Values of lattice parameter c, mean nearest-neighbour distance and density in a set of crystals of space group R3c that contain oxygen

We calculated the lattice parameter c, mean nearest-neighbour distance and density of 8 crystals of space group R3c that contain oxygen with WC, using SIESTA 5.4.2, and list them in the following table.

| crystal | c (Å) | mean nearest-neighbour distance (Å) | density (g/cm³) |
|---|---|---|---|
| RuBiO3 | 12.47 | 2.11 | 9.97 |
| MnRuO3 | 14.15 | 1.94 | 6.77 |
| BiFeO3 | 13.60 | 2.02 | 8.57 |
| NaNbO3 | 13.69 | 2.01 | 4.53 |
| GaInO3 | 13.83 | 1.99 | 6.88 |
| Ag3AsO3 | 10.51 | 2.00 | 7.61 |
| LiTaO3 | 13.74 | 1.94 | 7.43 |
| LiNbO3 | 13.80 | 1.93 | 4.62 |

The mean nearest-neighbour distance is usually smaller where the lattice parameter c is larger. The trend does not hold for BiFeO3 and Ag3AsO3, among others: BiFeO3 has the larger lattice parameter c of the two (13.60 Å against 10.51 Å) but a larger mean nearest-neighbour distance (2.02 Å against 2.00 Å). The lattice parameter c is largest for MnRuO3, at 14.15 Å, and smallest for Ag3AsO3, at 10.51 Å.